Band gaps computed for crystals of space group R-3m

We calculated the band gaps of 11 crystals of space group R-3m with HSE06@PBE, using GPAW. The results are listed below. These calculations start from structures relaxed with r2SCAN. Unlike the other columns, the mean atomic mass is fixed by the formula alone.

| crystal | mean atomic mass (u) | band gap (eV) |
|---|---|---|
| RbBiF4 | 62 | 6.137 |
| CsLuS2 | 93 | 3.080 |
| K4CdAs2 | 60 | 1.197 |
| CaP2C | 29 | 1.352 |
| B | 11 | 2.065 |
| Sn2SeS3 | 69 | 1.516 |
| CaAs2C | 50 | 1.110 |
| Pb2SeS | 131 | 0.741 |
| CsICl2 | 83 | 3.298 |
| BaMgC2O6 | 28 | 6.123 |
| La3YZr4O14 | 50 | 5.471 |

In this table the mean atomic mass and the band gap show no clear relation.